### Calculated change in volume per atom and distance to the site's neighbours of gold-doped crystals

In this example we consider 11 gold-doped crystals. For each of them the change in volume per atom and distance to the site's neighbours were calculated at the PBEsol level using Quantum ESPRESSO, and the results are collected in the following table.

\begin{tabular}{lrrrr}
\hline
crystal & crystal structure & defect & change in volume (\%) & mean distance to neighbours (Å) \\
\hline
Li2CdPb & Heusler & Au-doped, cell of 32 atoms & -1.298 & 2.7945 \\
HgTe & zinc blende & Au-doped, cell of 32 atoms & -1.165 & 2.7010 \\
Mg3InAg4 & R-3m & Au-doped, cell of 32 atoms & -0.055 & 3.0340 \\
Zr2Rh & I4/mcm & Au-doped, cell of 24 atoms & 0.741 & 2.8258 \\
LiPd2Ge & Heusler & Au-doped, cell of 32 atoms & 0.965 & 2.6255 \\
NiRuSi2 & P2\_1 & Au-doped, −2\% biaxial strain in the (001) plane, cell of 32 atoms & 1.390 & 2.6749 \\
ZrNi5 & F-43m & Au-doped, cell of 24 atoms & 1.605 & 2.8135 \\
ZnSnO3 & R3c & Au-doped, cell of 40 atoms & 1.723 & 2.1842 \\
Al8CdCu3 & Cmmm & Au-doped, cell of 24 atoms & 1.820 & 2.5871 \\
ZnGeN2 & R3m & Au-doped, cell of 28 atoms & 1.958 & 2.1751 \\
Ni & fcc & Au-doped, cell of 27 atoms & 2.514 & 2.5238 \\
\hline
\end{tabular}

The table suggests an inverse connection between change in volume per atom and distance to the site's neighbours. Crystals with a larger change in volume per atom usually show a smaller distance to the site's neighbours. The trend does not hold for Au-doped Mg3InAg4 and Au-doped Li2CdPb. Although the change in volume per atom of Au-doped Mg3InAg4 is larger (-0.055 % compared with -1.298 %), its distance to the site's neighbours of 3.0340 Å is larger than the 2.7945 Å of Au-doped Li2CdPb. Of the crystals in the table, Au-doped Ni has the largest change in volume per atom, 2.514 %, and Au-doped Li2CdPb has the smallest, -1.298 %. The 3 crystals that contain nickel have a mean change in volume per atom of 1.836 %, while the others have a mean of 0.586 %.